Mean nearest-neighbour distance and lattice parameter c of crystals with the hcp structure

The table below holds the mean nearest-neighbour distance and lattice parameter c for 8 crystals with the hcp structure. All values are computed with RPBE in GPAW.

| crystal | mean nearest-neighbour distance (Å) | c (Å) |
|---|---|---|
| Ru | 2.6717 | 4.313 |
| Pb | 3.5551 | 6.032 |
| Cd | 3.0750 | 5.827 |
| Nb | 2.8829 | 5.247 |
| Be | 2.2351 | 3.599 |
| Mg | 3.2035 | 5.203 |
| Ir | 2.7424 | 4.467 |
| Pd | 2.7981 | 4.668 |

As a rule, the lattice parameter c is larger where the mean nearest-neighbour distance is larger, though not in every case. Against this tendency, the lattice parameter c of Mg (5.203 Å) is smaller than that of Cd (5.827 Å), although Mg has a larger mean nearest-neighbour distance (3.2035 Å against 3.0750 Å). The mean nearest-neighbour distance ranges from 2.2351 Å for Be up to 3.5551 Å for Pb.